The density and mean nearest-neighbour distance given here for 8 crystals that contain aluminium are calculated values (HSE12s+SOC, the unnamed code). The calculations give no information on the synthesizability of all of these crystals. Several exist only as computed structures.

<table>
<tr><th>crystal</th><th>structure</th><th>density (g/cm³)</th><th>mean nearest-neighbour distance (Å)</th></tr>
<tr><td>Zr3Al3Cu2Rh</td><td>P-62m</td><td>6.40</td><td>2.58</td></tr>
<tr><td>Zr3Al3Cu2Pd</td><td>P-62m</td><td>6.40</td><td>2.61</td></tr>
<tr><td>AlRu3Mo2</td><td>P4/mmm</td><td>10.46</td><td>2.61</td></tr>
<tr><td>AlRu3W2</td><td>P4/mmm</td><td>13.82</td><td>2.62</td></tr>
<tr><td>Zr3Al3Cu2Pt</td><td>P-62m</td><td>7.36</td><td>2.61</td></tr>
<tr><td>Zr3Al3NiCu2</td><td>P-62m</td><td>6.10</td><td>2.56</td></tr>
<tr><td>Ta2AlRu3</td><td>P4/mmm</td><td>13.05</td><td>2.66</td></tr>
<tr><td>Ti2AlRu3</td><td>P4/mmm</td><td>8.55</td><td>2.60</td></tr>
</table>

AlRu3W2 has the highest density of all entries, 13.82 g/cm³, while Zr3Al3NiCu2 has the lowest density, 6.10 g/cm³. With some exceptions, the crystals with a larger mean nearest-neighbour distance are also those with a higher density.

Although the mean nearest-neighbour distance of Zr3Al3Cu2Pd (2.61 Å) is larger than that of Ti2AlRu3 (2.60 Å), the density of Zr3Al3Cu2Pd (6.40 g/cm³) is lower than that of Ti2AlRu3 (8.55 g/cm³). A mean density of 6.57 g/cm³ is found for the 4 crystals that contain zirconium, and one of 11.47 g/cm³ for the rest.